How crystals that contain scandium compare in band gaps

Using GPAW and PBEsol, we calculated the band gaps for 8 crystals that contain scandium, and the table shows the results. The atomic positions and cell shapes come from an earlier relaxation with r2SCAN. The average atomic mass comes from the chemical formula rather than from the calculations.

| crystal | band gap (eV) | mean atomic mass (u) |
|---|---|---|
| Sc2GaInSe6 (P-3m1) | 0.00 | 74.8 |
| ScP2S4I (P4/mmm) | 0.00 | 45.3 |
| Sc2BiP (P6_3/mmc) | 0.00 | 82.5 |
| Sc3GaInN5 (I4mm) | 0.42 | 38.9 |
| MgSc4ZnS8 (F-43m) | 0.84 | 37.6 |
| Sc2TaNbO8 (C222) | 2.10 | 41.0 |
| ScNbO4 (Cmmm) | 2.11 | 33.6 |
| ScGa11Ge6O30 (P1) | 2.70 | 36.0 |

Here band gap and mean atomic mass pull in opposite directions. Where the band gap is larger, the mean atomic mass is usually lower. Sc2TaNbO8 and Sc3GaInN5 go against this trend. Sc2TaNbO8 has the larger band gap (2.10 eV against 0.42 eV), yet its mean atomic mass is higher, at 41.0 u against 38.9 u. The 3 crystals that contain oxygen have a mean band gap of 2.30 eV, compared with 0.25 eV for the rest.